# Mean nearest-neighbour distance, density of states near the Fermi level and work function of films with (111) faces

The mean nearest-neighbour distance, density of states near the Fermi level and work function given here for 8 films with (111) faces are calculated values, obtained with r2SCAN in VASP.

| crystal | crystal structure | film | mean nearest-neighbour distance (Å) | DOS within 0.2 eV of the Fermi level (states/eV per atom) | work function (eV) |
|---|---|---|---|---|---|
| Al(111) | fcc | 14.0 Å | 2.8210 | 0.42 | 4.048 |
| Pd(111) | fcc | 13.4 Å | 2.7605 | 2.21 | 5.221 |
| Cu3Pt(111) | Cu3Au type | 10.6 Å | 2.5829 | 0.35 | 5.017 |
| Cu3Ag(111) | Cu3Au type | 8.6 Å | 2.5690 | 0.25 | 4.707 |
| Al2Cu(111) | antifluorite | 16.5 Å | 2.4675 | 0.40 | 4.444 |
| IrSi2(111) | fluorite | 9.8 Å | 2.4257 | 0.55 | 5.221 |
| Ru2P(111) | antifluorite | 15.8 Å | 2.3748 | 1.17 | 4.691 |
| Cr(111) | bcc | 8.9 Å | 2.2901 | 0.84 | 4.176 |

The highest density of states near the Fermi level in the table is found for Pd(111) (2.21 states/eV per atom), the lowest for Cu3Ag(111) (0.25 states/eV per atom). The mean nearest-neighbour distance and the density of states near the Fermi level vary largely independently of each other in the table.